**Table of band gaps for crystals that contain zinc**

None of the values in this table are measured. The band gaps of these 16 crystals that contain zinc come from PBE+D3(BJ) calculations carried out in VASP. Before these calculations, the structures had been relaxed with PBEsol, which is not the method used for the values here. Unlike the other columns, the mean atomic mass needs no calculation, since the formula alone fixes it. A known tendency of PBE+D3(BJ) is that its band gaps are usually smaller than measured ones.

```json
[
  {"crystal": "ZnCd2Te3", "structure": "P3m1", "mean atomic mass (u)": 112.2, "band gap (eV)": 0.783},
  {"crystal": "ZnTe", "structure": "wurtzite", "mean atomic mass (u)": 96.5, "band gap (eV)": 1.365},
  {"crystal": "LaZn2", "structure": "P6/mmm", "mean atomic mass (u)": 89.9, "band gap (eV)": 0.000},
  {"crystal": "Zn4Te3S", "structure": "Cc", "mean atomic mass (u)": 84.5, "band gap (eV)": 0.963},
  {"crystal": "ZnSe", "structure": "wurtzite", "mean atomic mass (u)": 72.2, "band gap (eV)": 1.413},
  {"crystal": "Zn5CdTeSeS4", "structure": "Cm", "mean atomic mass (u)": 64.5, "band gap (eV)": 1.035},
  {"crystal": "Zn2SeS", "structure": "R3m", "mean atomic mass (u)": 60.4, "band gap (eV)": 1.554},
  {"crystal": "ZnCd2SnO4", "structure": "P3m1", "mean atomic mass (u)": 59.1, "band gap (eV)": 0.000},
  {"crystal": "Zn3Cd2S5", "structure": "R3m", "mean atomic mass (u)": 58.1, "band gap (eV)": 1.505},
  {"crystal": "BaSrZn2S2O2", "structure": "Amm2", "mean atomic mass (u)": 56.5, "band gap (eV)": 2.348},
  {"crystal": "Cu2ZnSnS4", "structure": "I-4", "mean atomic mass (u)": 54.9, "band gap (eV)": 0.209},
  {"crystal": "CaZnCd2O4", "structure": "P3m1", "mean atomic mass (u)": 49.3, "band gap (eV)": 0.656},
  {"crystal": "Zn3BeSeS3", "structure": "R3m", "mean atomic mass (u)": 47.5, "band gap (eV)": 1.963},
  {"crystal": "ZnAl4Cu", "structure": "I422", "mean atomic mass (u)": 39.5, "band gap (eV)": 0.000},
  {"crystal": "Li2ZnGe", "structure": "F-43m", "mean atomic mass (u)": 38.0, "band gap (eV)": 0.000},
  {"crystal": "Zn2PHO5", "structure": "P-1", "mean atomic mass (u)": 27.0, "band gap (eV)": 3.437}
]
```

The mean atomic mass hardly differs between ZnCd2SnO4 (59.1 u) and Zn3Cd2S5 (58.1 u). The band gap, on the other hand, does: 0.000 eV against 1.505 eV. If you look for a link between mean atomic mass and band gap in these data, you will not find a clear one.